**Point defects in crystals that contain tin: calculated change in volume per atom and density of states near the Fermi level**

Listed below are 17 point defects in crystals that contain tin together with their change in volume per atom and density of states near the Fermi level. These values were obtained from PBEsol calculations in VASP 6.6.1.

| crystal | crystal structure | defect | change in volume (%) | DOS within 0.4 eV of the Fermi level (states/eV per atom) |
|---|---|---|---|---|
| Cu3Sn | Pmmn | 8.33% Ag | 2.79 | 0.255 |
| CuAg4AuSn4 | Pm | 25% Pb | 1.61 | 0.351 |
| Si7Sn3 | R3m | 14.3% As | 1.38 | 0.152 |
| Co3Sn2S2 | R-3m | Bi-doped, cell of 28 atoms | 1.28 | 0.572 |
| GeSn | I-4m2 | 12.5% As, +1.5% biaxial strain in the (001) plane | 0.81 | 0.176 |
| Cu5AuSn6 | P-3m1 | 16.7% Sb | 0.48 | 0.355 |
| CuAuSn2 | P3m1 | 5.56% Pb | 0.46 | 0.324 |
| SnC | P3m1 | 8.33% N | 0.19 | 0.147 |
| Sn4As3P | Pm-3m | S-doped, cell of 32 atoms | -0.19 | 0.352 |
| SiGe2Sn | P6_3mc | 25% Nb, +0.8% biaxial strain in the (0001) plane | -0.27 | 0.276 |
| InCdAu2Sn | P-6m2 | 25% Ag | -0.38 | 0.390 |
| Ni3Cu3Sn2 | P-6m2 | 11.1% Co | -0.74 | 0.584 |
| Hf2SnC | P6_3/mmc | O-doped, cell of 32 atoms | -0.81 | 0.349 |
| Ge3Sn | P6_3mc | 12.5% Al | -1.45 | 0.120 |
| Ni3Sn2S2 | R-3m | Ti-doped, cell of 28 atoms | -2.05 | 0.569 |
| ZnSnAs2 | R3m | C-doped, cell of 28 atoms | -4.05 | 0.163 |
| Mg6SnAs | Amm2 | 16.7% Ag | -6.40 | 0.331 |

The highest density of states near the Fermi level in the table belongs to Ni3Cu3Sn2 with 11.1% Co (0.584 states/eV per atom). The lowest belongs to Ge3Sn with 12.5% Al (0.120 states/eV per atom). From these data, no systematic connection between change in volume per atom and density of states near the Fermi level can be identified. Averaged over the 3 crystals that contain germanium, the density of states near the Fermi level is 0.191 states/eV per atom. For the others, the average is 0.350 states/eV per atom.